The layer spacing, energy above the bulk and band gap of sheets that contain tellurium

The table below lists the layer spacing, energy above the bulk and band gap of 12 sheets that contain tellurium. All values were calculated with PBE+D4 in CP2K 2026.2.

| crystal | form | layer spacing (Å) | energy above the bulk (J/m²) | band gap (eV) |
|---|---|---|---|---|
| Ga2TeSe | 3 layers | 8.13 | 0.36 | 0.85 |
| Bi2TeSe2 | 2 layers | 9.81 | 0.42 | 0.54 |
| Bi3SbTe6 | 2 layers | 10.17 | 0.46 | 0.53 |
| Bi2Sb2Te3Se3 | 2 layers | 9.90 | 0.44 | 0.29 |
| Bi4Te2Se3S | 2 layers | 9.76 | 0.38 | 0.42 |
| Sb2Te2Se | 2 layers | 10.13 | 0.48 | 0.46 |
| BiSbTe3 | 2 layers | 10.11 | 0.43 | 0.42 |
| Bi2SbAsTe5Se | 2 layers | 9.95 | 0.45 | 0.36 |
| BiSbTe2Se | 2 layers | 9.93 | 0.44 | 0.46 |
| GaSbTeSe2 | 3 layers | 9.42 | 0.52 | 0.00 |
| Bi2Te2Se | 2 layers | 10.02 | 0.42 | 0.55 |
| In2Te3 | 2 layers | 9.47 | 0.54 | 0.00 |

The energy above the bulk runs from 0.36 J/m² for Ga2TeSe up to 0.54 J/m² for In2Te3. The band gap and the energy above the bulk tend to move in opposite directions: where the band gap is larger, the energy above the bulk is mostly lower. Here is one case that does not fit: the band gap is 0.53 eV for Bi3SbTe6 and 0.42 eV for Bi4Te2Se3S, while the energy above the bulk is 0.46 J/m² for Bi3SbTe6 and 0.38 J/m² for Bi4Te2Se3S, so Bi3SbTe6 has the higher energy above the bulk of the two. Sb2Te2Se and Bi2Sb2Te3Se3 are another exception: Sb2Te2Se has the larger band gap (0.46 eV against 0.29 eV), yet its energy above the bulk is higher than that of Bi2Sb2Te3Se3 (0.48 J/m² against 0.44 J/m²).